**Maximum atomic spin moment and density of states near the Fermi level of point defects in crystals that contain nickel**

Here you will find 13 point defects in crystals that contain nickel, each with its maximum atomic spin moment and density of states near the Fermi level as calculated in GPAW 26.7.0 at the PBE level. The structures used here come from an earlier relaxation with PBEsol.

| crystal | crystal structure | defect | max. spin moment of an atom (μB) | DOS within 0.4 eV of the Fermi level (states/eV per atom) |
|---|---|---|---|---|
| Fe2CoNiB4 | Pm | 25% Cu | 0.00 | 0.45 |
| Al2CoNi | P4/mmm | 25% Pt | 0.61 | 0.48 |
| Co3Ni3Sb2 | P4mm | 16.7% Cu | 0.66 | 0.83 |
| NiMoSi | half-Heusler | 25% Ga | 0.87 | 1.09 |
| ZrNi2 | cubic Laves | 25% Fe | 1.09 | 1.12 |
| FeCo4Ni | P3m1 | 6.25% Ga, +1% biaxial strain in the (0001) plane | 2.36 | 1.08 |
| Co2NiPt | P3m1 | 25% Fe | 2.70 | 0.94 |
| Fe2Co2Ni7Pt | Pmm2 | 14.3% Cu | 2.82 | 0.99 |
| Ni | fcc | 12.5% Mn | 3.09 | 1.22 |
| CoNiPd | P3m1 | 25% Mn | 3.21 | 1.12 |
| MnFe2Ni5Pt4 | P4mm | 20% Au | 3.37 | 0.91 |
| MnNi2Sn | Heusler | 25% Sb | 3.39 | 0.62 |
| NiCu3 | Cu3Au type | 16.7% Mn | 3.40 | 0.39 |

Of all the crystals listed, Ni with 12.5% Mn comes out with the highest density of states near the Fermi level (1.22 states/eV per atom), while NiCu3 with 16.7% Mn has the lowest (0.39 states/eV per atom). The maximum atomic spin moment and the density of states near the Fermi level vary largely independently of each other across the table. Although the maximum atomic spin moment is almost the same for MnFe2Ni5Pt4 with 20% Au and NiCu3 with 16.7% Mn, at 3.37 μB and 3.40 μB, the density of states near the Fermi level differs clearly: 0.91 states/eV per atom against 0.39 states/eV per atom.